# Maximum shift of a host atom and outward shift of the neighbours for a set of point defects in crystals that contain germanium

Below are 7 point defects in crystals that contain germanium with their maximum shift of a host atom and outward shift of the neighbours. The values come from calculations with Tersoff, run in LAMMPS 22 Jul 2025.

\begin{tabular}{lrrrr}
\hline
crystal & crystal structure & defect & max. shift of a host atom (Å) & mean outward shift of neighbours (Å) \\
\hline
SiGe3 & P6\_3mc & Si vacancy, cell of 31 atoms & 0.1 & 0.124 \\
SiGe5 & P3m1 & Ge-on-Si antisite, cell of 24 atoms & 0.0 & 0.030 \\
SiGe7 & Cm & Ge vacancy (site 6 of 7), cell of 31 atoms & 0.1 & 0.093 \\
Si3Ge7 & Imm2 & Ge vacancy (site 3 of 4), cell of 29 atoms & 0.2 & 0.132 \\
SiGe & Cm & Si vacancy (site 4 of 6), cell of 23 atoms & 0.3 & 0.134 \\
SiGe2 & C2/m & Ge vacancy (next to 3 Ge and 1 Si), +0.5\% biaxial strain in the (001) plane, cell of 35 atoms & 0.2 & 0.150 \\
Si7Ge3 & R3m & Si-on-Ge antisite (next to 4 Ge), cell of 40 atoms & 0.0 & -0.029 \\
\hline
\end{tabular}

The largest value of the outward shift of the neighbours is 0.150 Å, for the Ge vacancy in SiGe2. The smallest is -0.029 Å, for the Si-on-Ge antisite in Si7Ge3. Crystals with a larger outward shift of the neighbours mostly have a larger maximum shift of a host atom. The Ge vacancy in SiGe2 is an exception. Its outward shift of the neighbours is larger than that of the Si vacancy in SiGe (0.150 Å against 0.134 Å). But its maximum shift of a host atom is smaller: 0.2 Å against 0.3 Å.